Crystals that contain yttrium: elastic constant C12 and maximum zone-centre phonon frequency without LO shift

Calculated with PBEsol in VASP, the elastic constant C12 and maximum zone-centre phonon frequency without LO shift of 9 crystals that contain yttrium are collected in the table below.

```
crystal      structure  C12 (GPa)  max. phonon at Γ, no LO shift (cm⁻¹)
YRh2       cubic Laves      137.9                                273.07
YAlO3             P3m1      133.9                                730.35
YSc2InN4        I4/mmm      100.2                                537.83
YZnPt             I4mm       94.4                                217.54
YGaCu2O4         P-3m1       85.9                                732.58
YAuO2         P6_3/mmc       67.9                                683.95
YPdSn     half-Heusler       65.5                                169.05
NaYO2             R-3m       62.5                                475.39
Y3Si2I           P-3m1       39.6                                289.30
```

Of all entries, YRh2 has the highest elastic constant C12, at 137.9 GPa, and Y3Si2I the lowest, at 39.6 GPa. For this set of crystals, elastic constant C12 and maximum zone-centre phonon frequency without LO shift vary without any clear connection.